Calculated values of mean nearest-neighbour distance, surface energy and band gap across films that contain oxygen

Below we give the mean nearest-neighbour distance, surface energy and band gap for 6 films that contain oxygen, as calculated with vdW-DF in SIESTA.

| crystal | crystal structure | film | mean nearest-neighbour distance (Å) | surface energy (J/m²) | band gap (eV) |
|---|---|---|---|---|---|
| MgO(001) | rock salt | 4.3 Å | 2.154 | 1.069 | 3.50 |
| ZrO2(100) | P4_2/nmc | 3.6 Å | 2.018 | 0.959 | 3.49 |
| Mg2ZnCdO4(11-20) | R3m | 4.7 Å | 1.992 | 1.635 | 0.99 |
| IrO2(100) | rutile | 11.4 Å | 1.991 | 2.104 | 0.00 |
| ZnWO4(001) | P2/c | 10.0 Å | 1.853 | 0.930 | 3.16 |
| SiO2(0001) | P3_221 | 9.2 Å | 1.617 | 2.371 | 3.60 |

No systematic connection between surface energy and band gap appears in these data. The table spans band gap values between 0.00 eV, for IrO2(100), and 3.60 eV, for SiO2(0001).